Calculated effective hole mass and effective electron mass of crystals that contain platinum

For 9 crystals that contain platinum, the table gives the effective hole mass and effective electron mass, as calculated with PBE in CP2K. The geometries used here come from a relaxation with PBEsol. The mean atomic mass is not a calculated result. It follows from the formula.

```
crystal,structure,mean atomic mass (u),hole mass (mₑ),electron mass (mₑ)
Ti2Pt2SiGe,R3m,98,0.70,0.542
PtSnS4,Imma,74,0.67,0.455
Hf2NiPtGe2,R3m,126,0.55,0.807
HfPtGe,half-Heusler,149,0.32,1.009
Ti4Pt4Sn3Pb,P-43m,128,0.72,0.595
Ti4Pt4SnPb3,P-43m,143,0.68,0.589
Na2PtH4,I4/mmm,35,2.46,0.508
Hf2NiPtSn2,R3m,141,0.53,0.800
Ca2TiPtO6,C2/m,42,2.88,0.844
```

Of all entries, Ca2TiPtO6 has the largest effective hole mass and HfPtGe the smallest: 2.88 mₑ and 0.32 mₑ. Mean atomic mass and effective hole mass mostly run opposite: a higher mean atomic mass usually means a smaller effective hole mass. Ti4Pt4Sn3Pb and PtSnS4 go against this. Ti4Pt4Sn3Pb has the higher mean atomic mass (128 u against 74 u), yet its effective hole mass is larger: 0.72 mₑ against 0.67 mₑ. The 3 crystals that contain hafnium have a mean effective hole mass of 0.47 mₑ, the others one of 1.35 mₑ.